Computed density of states at the Fermi level, Drude plasma energy and product of resistivity and mean free path across crystals that contain nickel

We ran PBE calculations in VASP for 11 crystals that contain nickel. The table gives the resulting density of states at the Fermi level, Drude plasma energy and product of resistivity and mean free path for each of them.

```
crystal    structure  DOS at the Fermi level (states/eV per atom)  Drude plasma energy (eV)  resistivity × mean free path (×10⁻¹⁶ Ω m²)
NiSi2       fluorite                                          0.3                     5.708                                      12.360
NiB             Cmcm                                          0.3                     4.795                                      11.236
AlNiCu          P3m1                                          0.5                     5.776                                       9.007
MnNiPdPt        Pmmm                                          0.8                     5.511                                       8.676
FeNi3     Cu3Au type                                          0.8                     5.871                                       8.464
MnNi3     Cu3Au type                                          0.9                     5.147                                       7.960
Ni2AgSn      Heusler                                          0.6                     6.376                                       7.717
MgInNi2      Heusler                                          0.6                     6.459                                       7.681
MnFeNiPt        Pmmm                                          1.2                     5.845                                       6.990
FeCoNi          I4mm                                          1.3                     6.018                                       6.619
Ni3Pt     Cu3Au type                                          1.7                     6.418                                       5.021
```

Sorting the table by product of resistivity and mean free path shows that the density of states at the Fermi level mostly goes the other way, so a larger product of resistivity and mean free path tends to go with a lower density of states at the Fermi level. An exception to this trend shows up with MnNiPdPt and Ni2AgSn. Although MnNiPdPt has the larger product of resistivity and mean free path of the two (8.676 ×10⁻¹⁶ Ω m² against 7.717 ×10⁻¹⁶ Ω m²), its density of states at the Fermi level is higher, at 0.8 states/eV per atom against 0.6 states/eV per atom. Averaged over the 3 crystals that contain platinum, the density of states at the Fermi level is 1.2 states/eV per atom. For the others it is 0.7 states/eV per atom.